### Density and lattice parameter a of crystals of space group I-43d that contain arsenic

The density and lattice parameter a were calculated for 6 crystals of space group I-43d that contain arsenic. The method is PBEsol. The program is VASP. Note on the mean atomic mass: it is taken from the formula. It was not calculated.

| crystal | density (g/cm³) | mean atomic mass (u) | a (Å) |
|---|---|---|---|
| Zr3As4 | 7.22 | 81.9 | 8.082 |
| Si3As4 | 4.44 | 54.8 | 8.312 |
| Ge3As4 | 5.55 | 73.9 | 8.521 |
| La4As3 | 6.91 | 111.5 | 9.085 |
| La3Pt3As4 | 9.91 | 130.2 | 9.557 |
| Ba4As3 | 5.44 | 110.6 | 9.814 |

The lattice parameter a ranges from 8.082 Å for Zr3As4 to 9.814 Å for Ba4As3. Crystals with a higher mean atomic mass mostly have a larger lattice parameter a. Zr3As4 is an exception. Its mean atomic mass is higher than that of Si3As4 (81.9 u against 54.8 u). But its lattice parameter a is smaller: 8.082 Å against 8.312 Å.